For 16 crystals that contain selenium, band gaps were calculated with HSEsol in VASP and are tabulated below. Before these calculations, each structure was relaxed with PBEsol. The mean atomic mass requires no calculation beyond the formula.

```
crystal        structure  mean atomic mass (u)  band gap (eV)
SnPb5Se3S3            Cm                123.98          0.394
AgBiSe2             R-3m                118.70          0.582
HgCdSe2            P-4m2                117.74          0.545
HgCdSe2             P3m1                117.74          0.493
HfSnSe4            P-4m2                102.18          0.000
CdSe         zinc blende                 95.69          1.440
TaNbSe5             P2/m                 95.53          0.475
WMoSe6              P4mm                 94.20          0.000
ZrHf2TiSe8         I-42m                 93.99          0.984
YInSeS               R3m                 78.69          1.115
ZnSe2               Pa-3                 74.44          1.603
ZnGa2Se4             I-4                 74.39          2.377
K2Se        antifluorite                 52.39          3.027
MgZn3SeS3           P3m1                 49.45          2.921
K4SeS             P4/mmm                 44.57          3.141
Li2Se       antifluorite                 30.95          3.729
```

A mean band gap of 2.300 eV holds for the 3 crystals that contain zinc, compared with 1.225 eV for the others. Crystals with a higher mean atomic mass mostly have a smaller band gap. Counter to this, the band gap of AgBiSe2 (0.582 eV) is larger than that of WMoSe6 (0.000 eV), although AgBiSe2 has the higher mean atomic mass (118.70 u against 94.20 u). Such calculations do not show whether all of these crystals can be made, and some exist only on paper.